**The maximum atomic spin moment and maximum gap near the Fermi level of point defects in crystals that contain gallium from calculation**

Below are the maximum atomic spin moment and maximum gap near the Fermi level of 6 point defects in crystals that contain gallium, obtained from PBEsol calculations in CP2K 2026.2. Structural relaxation preceded these calculations and used r2SCAN.

```
crystal    crystal structure                               defect  max. spin moment of an atom (μB)  max. gap near the Fermi level (eV)
Ga4CdO7                 C2/c           Ni-doped, cell of 24 atoms                               1.9                                 0.7
NbGaO4                  C2/m           Pb-doped, cell of 36 atoms                               0.5                                 1.7
InGaZnO4                 R3m           Na-doped, cell of 49 atoms                               0.2                                 1.4
Ga2O3                   R-3c                              16.7% N                               0.8                                 1.2
GaP              zinc blende           Cr-doped, cell of 54 atoms                               3.4                                 0.4
RbHf2GaO6             P4/mmm  Ga-on-Hf antisite, cell of 30 atoms                               0.3                                 1.6
```

The maximum gap near the Fermi level broadly decreases as the maximum atomic spin moment increases across the table. The trend does not hold for Pb-doped NbGaO4 relative to Na-doped InGaZnO4. The maximum atomic spin moment is larger for Pb-doped NbGaO4 (0.5 μB) than for Na-doped InGaZnO4 (0.2 μB), while the maximum gap near the Fermi level is larger for Pb-doped NbGaO4 (1.7 eV) than for Na-doped InGaZnO4 (1.4 eV).